For 12 crystals of space group R-3 that contain oxygen I have put together the band gap and effective electron mass below. None of these numbers are measured. They come from mBJ calculations run in VASP. For the crystal structures, a relaxation with another method, PBE, was done first. Only the mean atomic mass is not a calculated value here. It is taken from the formula of each crystal.

```
crystal,mean atomic mass (u),band gap (eV),electron mass (mₑ)
CdTiO3,41.7,4.2,2.815
Na2Sr6BiSbO12,49.7,3.4,1.121
Li2TaNbO6,38.4,3.7,0.798
KBiO3,59.2,2.3,0.770
TaPb2BiO6,90.0,2.8,0.695
KSbO3,41.8,4.4,0.671
TaNbAg2O6,58.6,1.7,0.589
LiBiO3,52.8,2.2,0.574
Li16Sb2N8O,17.9,3.7,0.567
Tl6TeO6,111.5,2.2,0.566
MgSiO3,20.1,7.6,0.434
Al2O3,20.4,7.5,0.426
```

As a rough guide, the crystals whose band gap is larger are mostly the ones whose mean atomic mass is lower. An example that does not fit is TaPb2BiO6, whose band gap of 2.8 eV is larger than the 2.2 eV of LiBiO3, while its mean atomic mass, at 90.0 u, is higher than the 52.8 u of LiBiO3. If you separate out the 4 crystals that contain bismuth, their mean band gap is 2.7 eV, compared with 4.4 eV for the rest.

These calculations say nothing about whether every one of these crystals can be synthesised, and some exist only on paper.